### Table of volume per atom and density for crystals of space group Pm

All values of volume per atom and density in this table come from LDA calculations performed with the unnamed plane-wave code on 6 crystals of space group Pm.

```
crystal	volume per atom (Å³)	density (g/cm³)
HfW2MoN4	10.167	14.254
Hf4W3MoSi8	15.017	10.961
CoPdSiGe	13.192	8.373
In16Se11S	25.873	6.276
In16Se5S7	24.765	5.882
SrCuSO	16.701	4.952
```

In most cases, a higher density goes together with a smaller volume per atom. An exception is In16Se11S: its density (6.276 g/cm³) is higher than that of SrCuSO (4.952 g/cm³), yet its volume per atom, 25.873 Å³, is larger than that of SrCuSO (16.701 Å³). The mean atomic mass explains why In16Se11S is denser than SrCuSO even though it takes up more volume per atom. At 97.8 u against 49.8 u, the heavier atoms of In16Se11S raise its density above that of SrCuSO. The smallest volume per atom is found for HfW2MoN4 (10.167 Å³), the largest volume per atom for In16Se11S (25.873 Å³).